### Crystals that contain oxygen: band gaps

Calculations with vdW-DF-cx in Quantum ESPRESSO 7.5 give the band gaps of the 9 crystals that contain oxygen listed in the table below. The structures used here are not relaxed with the present method but had been relaxed earlier with PBEsol. One column stands apart: the mean atomic mass is fixed by the formula and is not a result of the calculations.

```
crystal	structure	band gap (eV)	mean atomic mass (u)
Au2O3	Fdd2	0.968	88.39
TaO2	rutile	0.000	70.98
ZrHfO4	P2_1/c	3.767	55.62
RuO2	Pa-3	0.000	44.36
Li2TaNbO6	R3	3.524	38.37
GeO2	Pa-3	1.135	34.88
AlAsO4	P3_121	4.130	27.65
K2CaC2O6	R-3m	4.548	21.66
SiO2	I-42d	5.835	20.03
```

The mean atomic mass tends to run against the band gap. Crystals whose band gap is larger mostly show a lower mean atomic mass, though not in every case. ZrHfO4 is an exception: its band gap is larger than that of GeO2 (3.767 eV against 1.135 eV), yet its mean atomic mass is higher, 55.62 u against 34.88 u.